**Band gaps across crystals that contain iodine**

For 10 crystals that contain iodine I calculated the band gaps with LDA, using the unnamed code, and collected the results below. The mean atomic mass is simply taken from each formula and isn't part of the calculated results.

| crystal | band gap (eV) | mean atomic mass (u) |
|---|---|---|
| LaI3 (Cmcm) | 1.54 | 129.9 |
| GeI4 (Pa-3) | 1.51 | 116.0 |
| PbI2 (CdI2 type) | 1.91 | 153.7 |
| NaI (zinc blende) | 3.63 | 74.9 |
| Ag3SI (R3) | 0.53 | 96.5 |
| Tl4HgI6 (P4/mnc) | 1.19 | 161.8 |
| InI (Cmcm) | 0.93 | 120.9 |
| SiI (zinc blende) | 0.00 | 77.5 |
| CuI (zinc blende) | 1.22 | 95.2 |
| HgI2 (P4_2/nmc) | 1.08 | 151.5 |

Of all the crystals here, SiI has the smallest band gap, 0.00 eV, and NaI the largest, 3.63 eV. Within this table, knowing the band gap doesn't help much in guessing the mean atomic mass.

With LDA, calculated band gaps are typically on the small side compared with measurement.